Below are the band gap and effective electron mass of 12 crystals that contain aluminium, as calculated using optB88-vdW in CP2K. The crystal structures were relaxed beforehand with PBE. The mean atomic mass column comes from the formula alone and involves no calculation.

| crystal | structure | band gap (eV) | electron mass (mₑ) | mean atomic mass (u) |
|---|---|---|---|---|
| LaLuAl2O6 | R3 | 5.3 | 1.45 | 46 |
| Sc2Al2GaInN6 | C2 | 1.8 | 0.57 | 34 |
| AlPO4 | P3_121 | 5.6 | 0.54 | 20 |
| LuZnAlC2 | P-4m2 | 0.7 | 0.44 | 58 |
| Al2GaB2N5 | R3m | 3.1 | 0.42 | 22 |
| AlGaBN3 | P3m1 | 3.1 | 0.42 | 25 |
| LuMgAlC2 | P-4m2 | 0.4 | 0.29 | 50 |
| LuAlCdC2 | P-4m2 | 0.8 | 0.25 | 68 |
| Al3Ga3As5N | Pmm2 | 0.5 | 0.20 | 57 |
| LuAlHgC2 | P-4m2 | 0.4 | 0.19 | 85 |
| Al6Sb2As3P | P3m1 | 0.4 | 0.14 | 55 |
| Al3InAs4 | R3m | 0.8 | 0.07 | 62 |

For effective electron mass, the extremes are LaLuAl2O6 at 1.45 mₑ and Al3InAs4 at 0.07 mₑ, the former being the largest and the latter the smallest in the table. On the whole, crystals with a larger band gap also have a larger effective electron mass. Compare Al3InAs4 with LuMgAlC2: band gap 0.8 eV against 0.4 eV, effective electron mass 0.07 mₑ against 0.29 mₑ. Here the larger band gap comes with a smaller effective electron mass, contrary to the tendency. Averaged over the 3 crystals that contain arsenic, the effective electron mass is 0.14 mₑ. For the others the mean is 0.51 mₑ.